# Table of volume per atom, formation energy and density for crystals that contain oxygen

The following volume per atom, formation energy and density of 16 crystals that contain oxygen were calculated with SevenNet at the SevenNet-l3i5 level.

| crystal | structure | volume per atom (Å³) | formation energy (eV/atom) | density (g/cm³) |
|---|---|---|---|---|
| RuPbO3 | P6_3/mmc | 13.05 | -0.919 | 9.1 |
| Hf3TiO8 | P-4m2 | 10.97 | -3.323 | 9.0 |
| Lu3Ga4InO12 | R3 | 12.15 | -2.365 | 7.6 |
| AlBiO3 | R3 | 12.55 | -1.919 | 7.5 |
| LaCuTeO | P4/nmm | 20.50 | -1.912 | 7.0 |
| SrCaHfTiO6 | F-43m | 12.97 | -3.203 | 5.8 |
| ScZn2GaIn2O8 | Pm | 12.60 | -1.910 | 5.7 |
| HfGeN2O | Cc | 17.59 | -1.298 | 5.6 |
| AlInHgSe2O2 | C2 | 23.32 | -1.036 | 5.4 |
| PbSO4 | Pmn2_1 | 15.80 | -1.452 | 5.3 |
| NbNO | I4_1md | 13.64 | -1.585 | 5.0 |
| YScAl2O6 | R32 | 10.07 | -3.212 | 4.7 |
| Sc2O3 | R-3c | 11.96 | -3.523 | 3.8 |
| Na2CuO2 | I4/mmm | 14.46 | -1.061 | 3.3 |
| SiGeP2O | Cc | 18.26 | -0.590 | 3.3 |
| Li6AsPO8 | P23 | 10.35 | -2.048 | 2.8 |

Crystals with a higher formation energy mostly have a larger volume per atom as well, though not without exception. Compare RuPbO3 with LaCuTeO: the formation energy is -0.919 eV/atom against -1.912 eV/atom, while the volume per atom is 13.05 Å³ against 20.50 Å³, so the volume per atom of RuPbO3 is smaller despite its higher formation energy. SiGeP2O has the highest formation energy in the table (-0.590 eV/atom), and Sc2O3 has the lowest formation energy (-3.523 eV/atom).